Table of electron affinity, mean nearest-neighbour distance, band gap and surface energy: films that contain cadmium

VASP calculations with PBEsol gave the electron affinity, mean nearest-neighbour distance, band gap and surface energy of the 20 films that contain cadmium set out in the table.

```
crystal,crystal structure,film,electron affinity (eV),mean nearest-neighbour distance (Å),band gap (eV),surface energy (J/m²)
CdHgTeS(11-20),R3m,8.7 Å,4.46,2.557,0.92,0.17
Cd2Pb3Se5(010),C2/m,6.0 Å,3.65,2.756,1.02,0.19
ZnCdHgTe3(11-20),P3m1,9.0 Å,3.97,2.684,1.16,0.22
Cd5Te4Se(11-20),R3m,4.5 Å,3.50,2.693,1.95,0.23
CdTe(10-10),wurtzite,7.9 Å,3.91,2.750,1.40,0.23
ZnCdTe2(11-20),R3m,4.4 Å,3.24,2.612,2.16,0.24
Cd2TeSe(100),Pmn2_1,8.9 Å,4.02,2.641,1.57,0.24
CdHgS2(100),Pmn2_1,8.3 Å,4.53,2.477,1.37,0.29
Cd5TeS4(11-20),R3m,4.2 Å,3.74,2.481,2.08,0.29
MgZnCd3Te5(11-20),R3m,6.8 Å,3.63,2.713,1.70,0.31
MgZn2CdTe4(010),Cm,6.6 Å,3.66,2.641,1.67,0.33
Cd3TeSeS(010),Cm,6.5 Å,4.01,2.555,1.56,0.34
MgCdSe2(11-20),P3m1,4.3 Å,3.59,2.530,2.54,0.35
Cd2SeS(11-20),R-3m,3.9 Å,4.34,2.513,0.95,0.44
MgCdS2(11-20),P3m1,6.1 Å,3.64,2.418,2.58,0.52
Ga4CdSb4S(11-20),R3m,6.4 Å,4.53,2.557,0.27,0.53
Li2CdGe2Sn(11-20),R3m,4.5 Å,3.62,2.659,0.18,0.56
CdSiN2(11-20),R3m,6.3 Å,4.59,1.810,0.72,0.59
CdO(11-20),wurtzite,9.1 Å,5.35,2.150,0.58,0.85
ZnCdO2(010),Pmc2_1,18.0 Å,5.31,2.011,0.28,0.86
```

The highest surface energy in the table belongs to ZnCdO2(010) (0.86 J/m²), and the lowest to CdHgTeS(11-20) (0.17 J/m²). By and large, the mean nearest-neighbour distance falls as the surface energy rises. Crystals whose surface energy is higher tend to have a mean nearest-neighbour distance that is smaller. Compare Li2CdGe2Sn(11-20) and CdHgS2(100). Although Li2CdGe2Sn(11-20) has the higher surface energy (0.56 J/m², with 0.29 J/m² for CdHgS2(100)), its mean nearest-neighbour distance is larger, at 2.659 Å against 2.477 Å. The same happens with MgZnCd3Te5(11-20) and CdHgTeS(11-20). With 0.31 J/m² for MgZnCd3Te5(11-20) against 0.17 J/m² for CdHgTeS(11-20), MgZnCd3Te5(11-20) has the higher surface energy, and still its mean nearest-neighbour distance (2.713 Å) is larger than that of CdHgTeS(11-20) (2.557 Å). Of the crystals listed, 10 contain tellurium. Their mean surface energy is 0.26 J/m², whilst the others come to 0.52 J/m².